## Crystals of space group R3m: elastic constant C13, elastic constant C11, shear modulus and density

The table lists elastic constant C13, elastic constant C11, shear modulus and density for 16 crystals of space group R3m. All values were calculated with MACE-MPA-0 in MACE 0.3.16.

```
crystal	C13 (GPa)	C11 (GPa)	shear modulus (GPa)	density (g/cm³)
HfTiWC2	145.81	404.08	95.90	11.587
HfTaSiC	111.25	290.32	58.67	11.265
AlGaCO	58.95	263.76	54.00	4.206
InFeNiO4	105.12	192.73	50.11	5.647
ZrTaSiC	102.00	261.69	49.16	8.627
SiGe9	38.09	139.98	43.20	4.915
Al3Ga5As4P4	44.07	141.64	39.56	3.997
Al2Ga5As5P2	42.92	133.40	37.42	4.370
GaAlAs2	41.06	131.36	34.31	4.356
Al4SbAs2P	47.49	124.69	33.13	3.559
Al3NiAg	69.30	132.68	31.74	5.353
CaPt3PbO8	74.38	196.04	28.92	8.581
Hf4SeS7	21.33	77.89	26.59	5.937
Be3CdTe2S2	29.79	86.82	25.65	4.387
Sn2Pb3Se4S	36.94	72.04	20.63	7.001
ErTlTeSe	22.18	62.64	19.90	7.505
```

A tendency is seen: as the elastic constant C11 rises, the elastic constant C13 mostly rises with it. Compare SiGe9 (elastic constant C11 139.98 GPa, elastic constant C13 38.09 GPa) with Al4SbAs2P (elastic constant C11 124.69 GPa, elastic constant C13 47.49 GPa). SiGe9 has the higher elastic constant C11, yet the lower elastic constant C13.